**Minimum optical phonon frequency and elastic constant C13 of crystals of space group P3m1**

Calculated minimum optical phonon frequency and elastic constant C13 for 14 crystals of space group P3m1 follow. Method: PBE, program: VASP.

| crystal | min. optical phonon at Γ (cm⁻¹) | C13 (GPa) |
|---|---|---|
| TaNbCN | 141 | 166.4 |
| Sc2AlInN4 | 84 | 107.7 |
| YScAlN3 | 140 | 88.1 |
| AlGa2N3 | 122 | 74.6 |
| MgGeN2 | 157 | 59.2 |
| Be3HgSeS3 | 23 | 39.3 |
| Zn5CdSe2S4 | 34 | 37.1 |
| Mg3Cd3SeS5 | 33 | 37.0 |
| AlGa2P3 | 72 | 36.5 |
| Ga3In3AsP5 | 32 | 31.6 |
| AlGa2As3 | 56 | 28.9 |
| Zn4Te2SeS | 32 | 28.8 |
| MgHg2Te2Se | 18 | 23.8 |
| MgHgTeSe | 32 | 23.6 |

- The highest elastic constant C13 in the table belongs to TaNbCN (166.4 GPa), the lowest to MgHgTeSe (23.6 GPa).
- Crystals with a higher minimum optical phonon frequency mostly have a higher elastic constant C13 as well.
- The tendency does not hold for AlGa2As3 and Be3HgSeS3. Despite a higher minimum optical phonon frequency (56 cm⁻¹ against 23 cm⁻¹), AlGa2As3 has a lower elastic constant C13, 28.9 GPa against 39.3 GPa.